Computed band gaps for a set of crystals of three elements

Calculated values (HSE06, VASP) of the band gaps for 21 crystals of three elements follow. All calculations use structures relaxed earlier with r2SCAN. No calculation lies behind the mean atomic mass. The formula fixes it.

| crystal | structure | mean atomic mass (u) | band gap (eV) |
|---|---|---|---|
| Pb2TeS | R-3m | 143.51 | 1.0 |
| HgCdSe2 | P3m1 | 117.74 | 0.6 |
| Pt2BiN3 | P2_1 | 106.86 | 0.0 |
| Ca2AuSb | Heusler | 99.72 | 0.3 |
| Pt2AsN3 | P2_1 | 84.52 | 0.6 |
| Zn3CdSe4 | P-4m2 | 78.05 | 2.1 |
| WMoN2 | P-6m2 | 76.95 | 0.0 |
| ZnCd3S4 | Pm | 66.36 | 2.3 |
| LaSO | Cmce | 62.32 | 2.6 |
| Al4Sb3N | Cm | 60.90 | 0.0 |
| BaPH | R3m | 56.44 | 1.5 |
| ScTaO4 | I4_1md | 48.32 | 4.8 |
| In2Ge2O7 | C2/m | 44.26 | 3.9 |
| InAlN2 | P-4m2 | 42.45 | 2.3 |
| K2TeO3 | P-3 | 42.30 | 4.8 |
| B2TeC | I-42d | 40.31 | 0.9 |
| NbGaO4 | P2/c | 37.77 | 4.7 |
| CdCO3 | R-3c | 34.48 | 4.7 |
| Si3SnO8 | P3 | 27.58 | 5.4 |
| MgTiO3 | C2/m | 24.03 | 5.2 |
| Mg3BN3 | P4/mmm | 17.96 | 1.3 |

- Averaged over the 8 crystals that contain oxygen, the band gap is 4.5 eV. For the remaining crystals it is 1.0 eV.
- Where the band gap is larger, the mean atomic mass is mostly lower.
- An exception: ScTaO4, with band gap 4.8 eV, has a mean atomic mass of 48.32 u, while Mg3BN3, with band gap 1.3 eV, has 17.96 u. So ScTaO4 has the larger band gap, but its mean atomic mass is higher.